**Formation energy, density and mean nearest-neighbour distance of crystals that contain zinc**

The following table contains calculated formation energy, density and mean nearest-neighbour distance for 8 crystals that contain zinc. The calculations used MACE-MPA-0 as implemented in MACE.

| crystal | formation energy (eV/atom) | density (g/cm³) | mean nearest-neighbour distance (Å) |
|---|---|---|---|
| ZnSiBi2 (P4/mmm) | 0.367 | 8.741 | 3.141 |
| Hf4ZnAl6Ag (C2/m) | −0.397 | 8.330 | 2.759 |
| CaZn5CdPd5 (P3m1) | −0.364 | 7.766 | 2.666 |
| Li4ZnP2 (R-3m) | −0.560 | 2.033 | 2.424 |
| Zn3HgS4 (P6_3mc) | −0.631 | 5.004 | 2.393 |
| ZnSiAs2 (R3m) | −0.101 | 4.454 | 2.387 |
| Zn2CdO3 (R3) | −1.402 | 5.835 | 2.032 |
| Zn2CuO3 (P6_3mc) | −1.209 | 5.489 | 1.982 |

The formation energy and the mean nearest-neighbour distance tend to increase together across the table. ZnSiAs2 and Hf4ZnAl6Ag are one exception. ZnSiAs2 has the higher formation energy of the two, −0.101 eV/atom compared with −0.397 eV/atom, while its mean nearest-neighbour distance, 2.387 Å, is smaller than that of Hf4ZnAl6Ag, 2.759 Å.